# Crystals that contain phosphorus compared by bulk modulus and volume per atom

For 19 crystals that contain phosphorus, bulk modulus and volume per atom were calculated with PBE+D3(BJ), using CP2K. The results are collected below. The mean atomic mass needs no calculation, since it follows from each formula.

```
crystal               mean atomic mass (u)  bulk modulus (GPa)  volume per atom (Å³)
Ga2SbP (P-4m2)                          73                62.2                 24.52
Al3Ga3Sb3As2P (P31m)                    70                62.2                 25.39
B4PN3 (P-43m)                           15               281.0                  7.28
GaInSbP (Pmm2)                          84                56.6                 27.28
In4PN3 (P-43m)                          67               103.7                 18.18
Al4PN3 (P-43m)                          23               152.4                 12.55
In4Sb2AsP (P-42m)                      101                49.0                 31.19
AlP (rock salt)                         29               109.5                 15.72
InP (rock salt)                         73                83.2                 20.58
AlInAsP (Pmm2)                          62                69.1                 24.18
AlP (NiAs type)                         29               111.6                 15.64
Sn4AsP3 (Pm-3m)                         80                77.1                 22.07
In3AsP2 (P3m1)                          80                60.8                 26.74
InP (wurtzite)                          73                64.7                 25.79
In2AsP (P-4m2)                          84                52.7                 27.23
AlP (zinc blende)                       29                87.3                 20.27
Ga3AsP2 (Imm2)                          58                78.5                 21.20
Rb4PBr (P-6m2)                          75                13.2                 37.08
Al3AsP2 (P3m1)                          36                82.0                 21.08
```

Crystals with higher bulk moduli mostly have smaller volumes per atom. InP (wurtzite) and Ga2SbP go against this. InP (wurtzite) has the higher bulk modulus (64.7 GPa against 62.2 GPa), yet its volume per atom, 25.79 Å³, is larger than that of Ga2SbP, 24.52 Å³. Rb4PBr and B4PN3 mark the two ends of the range in volume per atom, with 37.08 Å³ and 7.28 Å³.